Calculated surface energy and mean nearest-neighbour distance for films that contain nitrogen

For 13 films that contain nitrogen, the surface energy and mean nearest-neighbour distance were calculated with PET-MAD-S 1.6, using UPET 0.3.1, and the results are collected in the following table.

```
crystal	crystal structure	film	surface energy (J/m²)	mean nearest-neighbour distance (Å)
Ti2N(11-20)	R-3m	7.5 Å	3.040	2.003
Sc2AlN3(001)	Immm	9.2 Å	2.951	2.050
NbN(11-20)	NiAs type	7.5 Å	2.672	2.131
ZrTiW2N2(010)	Amm2	3.5 Å	2.663	2.036
TiMo3N2(010)	Imm2	8.4 Å	1.977	2.078
AlIn2N3(100)	Cmc2_1	5.1 Å	1.693	1.957
InN(11-20)	wurtzite	5.3 Å	1.540	2.086
Zr2HfTi2N5(110)	I4/mmm	4.5 Å	1.521	2.143
TiNbCN(110)	P4/mmm	6.6 Å	1.393	2.120
YScN2(110)	P4/mmm	11.7 Å	1.101	2.273
AlGa2As2N(100)	I-4m2	5.6 Å	0.777	2.186
Sr2N(11-20)	R-3m	5.7 Å	0.679	2.369
In2PN(11-20)	P3m1	9.7 Å	0.486	2.219
```

As the surface energy increases, the mean nearest-neighbour distance mostly decreases. Not every pair follows this pattern. For Sc2AlN3(001) the surface energy is 2.951 J/m² and for AlIn2N3(100) it is 1.693 J/m², so Sc2AlN3(001) has the higher surface energy, yet the mean nearest-neighbour distance of Sc2AlN3(001), 2.050 Å, is larger than the 1.957 Å of AlIn2N3(100). Another case that does not follow the tendency concerns NbN(11-20) and TiMo3N2(010). NbN(11-20) has the higher surface energy of the two (2.672 J/m² compared with 1.977 J/m²), whereas its mean nearest-neighbour distance is larger, at 2.131 Å compared with 2.078 Å for TiMo3N2(010). Ti2N(11-20) shows the highest surface energy in the table (3.040 J/m²), while the lowest belongs to In2PN(11-20) (0.486 J/m²).